Here are 12 lead-doped crystals that contain nitrogen. For each I give the distance to the site's neighbours, change in volume per atom, density of states near the Fermi level and substitution energy as I calculated them at the PBEsol level with the unnamed plane-wave code.

| crystal | crystal structure | defect | mean distance to neighbours (Å) | change in volume (%) | DOS within 0.4 eV of the Fermi level (states/eV per atom) | substitution energy (eV) |
|---|---|---|---|---|---|---|
| Ta2NbN3 | P3 | Pb-doped, cell of 36 atoms | 2.32 | 1.709 | 0.153 | 5.44 |
| ZrTi4N5 | C2/m | Pb-doped, cell of 30 atoms | 2.35 | 4.666 | 0.388 | 8.54 |
| Hf3Ti3C2N4 | Cm | Pb-doped, cell of 36 atoms | 2.41 | 3.656 | 0.280 | 7.65 |
| HfTi2CN2 | Imm2 | Pb-doped, cell of 30 atoms | 2.34 | 3.998 | 0.340 | 8.25 |
| Ga4SbAs2N | Pmm2 | Pb-doped, cell of 32 atoms | 2.62 | 2.490 | 0.085 | 0.17 |
| Zr2HfTiN4 | P2/m | Pb-doped, cell of 32 atoms | 2.41 | 2.884 | 0.346 | 7.71 |
| Sc3InN | Pm-3m | Pb-doped, cell of 35 atoms | 3.14 | 0.126 | 0.478 | 0.17 |
| HfTi4N4 | I4/m | Pb-doped, cell of 36 atoms | 2.39 | 2.674 | 0.465 | 7.74 |
| ZrHf3Mo2N6 | R3 | Pb-doped, cell of 48 atoms | 2.54 | 1.430 | 0.383 | 5.66 |
| Zr5HfN6 | P-1 | Pb-doped, cell of 24 atoms | 2.46 | 3.549 | 0.301 | 6.94 |
| In5P3N2 | R3m | Pb-doped, cell of 30 atoms | 2.22 | 1.259 | 0.110 | 1.15 |
| Ti2AlN | P6_3/mmc | Pb-doped, cell of 32 atoms | 2.67 | 3.398 | 0.438 | 5.07 |

The change in volume per atom ranges from 0.126 % for Pb-doped Sc3InN up to 4.666 % for Pb-doped ZrTi4N5. I see a general trend: a higher substitution energy usually comes with a larger change in volume per atom.

One case that goes against this is Pb-doped HfTi4N4 and Pb-doped Zr5HfN6: Pb-doped HfTi4N4 has the higher substitution energy of the two (7.74 eV against 6.94 eV), yet its change in volume per atom of 2.674 % is smaller than the 3.549 % of Pb-doped Zr5HfN6. If I take only the 6 crystals that contain titanium, the change in volume per atom averages 3.546 %. The others average 1.760 %.

For the defect energies, atoms are exchanged with the pure elements, and the defects carry no charge.